Listed here are band gaps for 14 crystals that contain selenium. They were obtained from calculations with the unnamed plane-wave code at the HSE06 level. The calculations were performed on structures previously relaxed with r2SCAN. Unlike the other columns, the mean atomic mass is obtained from the formula and not computed.

| crystal | structure | band gap (eV) | mean atomic mass (u) |
|---|---|---|---|
| CuPSe | Pnma | 0.00 | 57.8 |
| Ga2CuPSe2 | I-4m2 | 1.31 | 65.3 |
| CdCu2SiTe3Se | Cm | 1.22 | 91.2 |
| TaNbV2Se8 | P-1 | 0.00 | 84.0 |
| Cd5Hg2Te6Se | Imm2 | 0.94 | 129.1 |
| Sc2PSe | R-3m | 0.00 | 50.0 |
| Si4Se7S | C2 | 3.44 | 58.1 |
| LaScSe3 | Pnma | 2.26 | 84.2 |
| BaMo3Se3 | P6_3/m | 0.00 | 94.6 |
| Hg5Te4Se | R3m | 0.00 | 159.2 |
| Sc5As4Se | I4/m | 0.00 | 60.3 |
| Zn5TeSe3S | Imm2 | 2.11 | 72.3 |
| Zn4TeSe2S | Amm2 | 1.64 | 72.4 |
| KNaSe | half-Heusler | 2.95 | 47.0 |

No clear relation between the mean atomic mass and the band gap is apparent in this table. For the 3 crystals in the table that contain sulfur, the band gap averages 2.40 eV. The remaining crystals average 0.79 eV.

These calculations do not establish whether all of these crystals can be made. Some exist only on paper.